# Crystals of two elements: maximum atomic spin moment and volume per atom

For 8 crystals of two elements, the table gives the maximum atomic spin moment and volume per atom as calculated with revTPSS using VASP.

\begin{tabular}{lrr}
\hline
crystal & max. spin moment of an atom (μB) & volume per atom (Å³) \\
\hline
Ni3Pt (Cu3Au type) & 0.75 & 11.66 \\
MnPt (CsCl type) & 3.88 & 14.68 \\
MnFe (CsCl type) & 1.56 & 10.71 \\
CoPt (R-3m) & 1.81 & 13.07 \\
GdBi (rock salt) & 6.71 & 31.57 \\
NiPd (WC type) & 0.83 & 12.78 \\
MnAu3 (Cu3Au type) & 4.11 & 16.61 \\
AlCo (CsCl type) & 0.00 & 11.23 \\
\hline
\end{tabular}

Crystals with a larger maximum atomic spin moment tend to have a larger volume per atom, though not in every case. MnFe runs against this: its maximum atomic spin moment is larger than that of Ni3Pt (1.56 μB against 0.75 μB), yet its volume per atom is smaller (10.71 Å³ against 11.66 Å³). Of the crystals listed, GdBi has the largest volume per atom, at 31.57 Å³, and MnFe the smallest, at 10.71 Å³.